### Table: minimum optical phonon frequency and density of states near the Fermi level for crystals of two elements

Below are 10 crystals of two elements with their minimum optical phonon frequency and density of states near the Fermi level. The values were calculated with LDA, using CP2K. Unlike the other columns, the mean atomic mass follows directly from the formula.

| crystal | structure | min. optical phonon at Γ (cm⁻¹) | DOS within 0.2 eV of the Fermi level (states/eV per atom) | mean atomic mass (u) |
|---|---|---|---|---|
| ZrCo2 | cubic Laves | 103 | 1.190 | 70 |
| Mn2P | I4/mcm | 205 | 1.155 | 47 |
| MnNi3 | Cu3Au type | 224 | 1.083 | 58 |
| LaHg2 | P6/mmm | 49 | 0.658 | 180 |
| NiAs | NiAs type | 120 | 0.569 | 67 |
| Sn3Sb | Pmmm | 18 | 0.530 | 119 |
| NiSi2 | fluorite | 315 | 0.290 | 38 |
| Si3C | R3m | 147 | 0.190 | 24 |
| Si5Pb3 | Amm2 | 18 | 0.156 | 95 |
| SnO | P4/nmm | 114 | 0.054 | 67 |

As a tendency, a higher minimum optical phonon frequency goes with a lower mean atomic mass. An exception is MnNi3: its minimum optical phonon frequency is higher than that of Si3C (224 cm⁻¹ against 147 cm⁻¹), yet its mean atomic mass is higher (58 u against 24 u). The 3 crystals that contain nickel have a mean minimum optical phonon frequency of 220 cm⁻¹. For the others the mean is 93 cm⁻¹.